Point defects in crystals that contain arsenic: maximum gap near the Fermi level and distance to the site's neighbours

This page collects maximum gap near the Fermi level and distance to the site's neighbours for 11 point defects in crystals that contain arsenic. All values come from r2SCAN calculations in VASP 6.6.1.

\begin{tabular}{lrrrr}
\hline
crystal & crystal structure & defect & max. gap near the Fermi level (eV) & mean distance to neighbours (Å) \\
\hline
AlInSbAs & P3m1 & Sn-doped, cell of 36 atoms & 0.26 & 2.796 \\
GaInAsP & Cm & 12.5\% Pb & 0.35 & 2.765 \\
Al2SbAs & P-4m2 & Cd-doped, cell of 32 atoms & 0.88 & 2.701 \\
AlInAs2 & R3m & Se-doped, cell of 32 atoms & 0.75 & 2.667 \\
AlIn3As2P2 & Pmm2 & 16.7\% Hg & 0.77 & 2.592 \\
AlGa4As5 & Imm2 & Ge-doped, cell of 30 atoms & 0.87 & 2.512 \\
MgSnAs2 & I-42d & Al-doped, cell of 32 atoms & 0.76 & 2.489 \\
BAs & zinc blende & In-doped, cell of 54 atoms & 1.19 & 2.401 \\
AlGaAsP & Pmm2 & 25\% Zn & 1.27 & 2.392 \\
B6AsP5 & Cm & S-doped, cell of 36 atoms & 1.38 & 1.996 \\
Rb2Al2As2O7 & Imm2 & 14.3\% N & 2.17 & 1.840 \\
\hline
\end{tabular}

- In most cases, a larger maximum gap near the Fermi level goes together with a smaller distance to the site's neighbours.
- One departure is seen for Cd-doped Al2SbAs, whose maximum gap near the Fermi level of 0.88 eV is larger than the 0.76 eV of Al-doped MgSnAs2, while its distance to the site's neighbours of 2.701 Å is larger than the 2.489 Å of Al-doped MgSnAs2.
- On average, the distance to the site's neighbours comes to 2.705 Å for the 4 crystals that contain indium and to 2.333 Å for the rest.
- The table places Sn-doped AlInSbAs at one end of the distance to the site's neighbours range, with 2.796 Å, and Rb2Al2As2O7 with 14.3% N at the other, with 1.840 Å.